## Distance to the site's neighbours and change in volume per atom of boron-doped crystals that contain carbon

For 16 boron-doped crystals that contain carbon, the distance to the site's neighbours and change in volume per atom given here were calculated with GFN1-xTB, using tblite.

```
crystal,crystal structure,defect,mean distance to neighbours (Å),change in volume (%)
Si5SnC6,R3,"B-doped, cell of 24 atoms",2.029,1.85
Ti6CN5,C2/m,"B-doped, cell of 24 atoms",2.144,1.66
GeC,rock salt,"B-doped, cell of 32 atoms",2.280,1.34
Si4PbC5,P3m1,"B-doped, cell of 30 atoms",2.026,1.32
Si4GeSnC4,P3m1,"B-doped, cell of 30 atoms",2.040,1.13
Ti4C3N,R-3m,"B-doped, cell of 32 atoms",2.165,1.05
TiC,P6_3/mmc,"B-doped, cell of 32 atoms",2.152,1.02
C,Fmmm,"B-doped, cell of 64 atoms",1.491,0.88
Ti2CN,P4/mmm,"B-doped, cell of 32 atoms",2.150,0.71
SiC,Imm2,"B-doped, +2.25% biaxial strain in the (110) plane, cell of 32 atoms",2.004,0.70
SiC4,R3m,"B-doped, cell of 40 atoms",1.917,0.63
Ti2C,R-3m,"B-doped, cell of 36 atoms",2.179,0.56
SiC7,P-42m,"B-doped, +0.8% biaxial strain in the (001) plane, cell of 32 atoms",1.728,0.54
V3CN2,P-3m1,"B-doped, cell of 24 atoms",2.094,0.29
VC,rock salt,"B-doped, cell of 32 atoms",2.098,0.25
V2CN,P4/mmm,"B-doped, cell of 32 atoms",2.079,0.21
```

The distance to the site's neighbours ranges from 1.491 Å for B-doped C to 2.280 Å for B-doped GeC. The change in volume per atom does not follow the distance to the site's neighbours in any clear way here. The 5 crystals that contain titanium have a mean distance to the site's neighbours of 2.158 Å, and the others one of 1.981 Å. A similar distance to the site's neighbours does not mean a similar change in volume per atom here: B-doped Ti6CN5 and B-doped Ti2CN have distances to the site's neighbours of 2.144 Å and 2.150 Å, but changes in volume per atom of 1.66 % and 0.71 %.